I calculated the ionisation energy, surface energy, minimum direct gap and electron affinity for 9 films that contain nitrogen with PBE, using VASP 6.6.1, and put the results in the table below.

```
crystal,crystal structure,film,ionisation energy (eV),surface energy (J/m²),minimum direct gap (eV),electron affinity (eV)
Sc3Al2N5(010),Immm,6.6 Å,3.9,1.0,0.79,3.1
MgAl2N2(11-20),R-3m,6.1 Å,4.0,1.7,0.95,3.1
ScAl2N3(10-10),P-3m1,9.1 Å,4.1,1.2,1.45,2.8
InBPN(11-20),R3m,10.2 Å,4.7,0.8,0.28,4.4
In2AsN(11-20),P3m1,7.9 Å,4.9,0.2,0.50,4.5
GaIn3N4(010),Cm,5.2 Å,5.2,1.3,0.42,4.8
GaInN2(11-20),R3m,8.5 Å,5.2,1.2,0.60,4.6
AlB2N3(100),I-4m2,8.2 Å,5.4,1.9,1.55,3.9
GaAlN2(010),Cm,7.9 Å,5.7,1.9,2.07,3.6
```

As a rule, a larger minimum direct gap goes along with a higher surface energy in this table, though it doesn't hold for every pair. It doesn't hold for Sc3Al2N5(010) and GaIn3N4(010). With 0.79 eV against 0.42 eV, Sc3Al2N5(010) has the larger minimum direct gap of the two, yet its surface energy (1.0 J/m²) is lower than that of GaIn3N4(010) (1.3 J/m²). The mean minimum direct gap is 0.45 eV among the 4 crystals that contain indium and 1.36 eV among the remaining ones.